Table of formation energy, lattice parameter c and mean nearest-neighbour distance for crystals of the NiAs type that contain sulfur

For 8 crystals of the NiAs type that contain sulfur, I calculated the formation energy, lattice parameter c and mean nearest-neighbour distance with SevenNet-0 in SevenNet 0.13.0, and the results are in the table below.

```
crystal	formation energy (eV/atom)	c (Å)	mean nearest-neighbour distance (Å)
SbS	0.045	7.78	2.88
NiS	-0.268	5.20	2.37
CoS	-0.310	5.17	2.32
TaS	-0.731	6.75	2.52
VS	-0.869	6.14	2.39
NbS	-0.898	6.70	2.54
TiS	-1.443	6.43	2.48
ZrS	-1.455	7.05	2.65
```

Crystals with a larger mean nearest-neighbour distance mostly have a larger lattice parameter c as well, though not in every case. NbS doesn't follow this. Its mean nearest-neighbour distance is larger than that of TaS (2.54 Å against 2.52 Å), yet its lattice parameter c, 6.70 Å, is smaller than the 6.75 Å of TaS.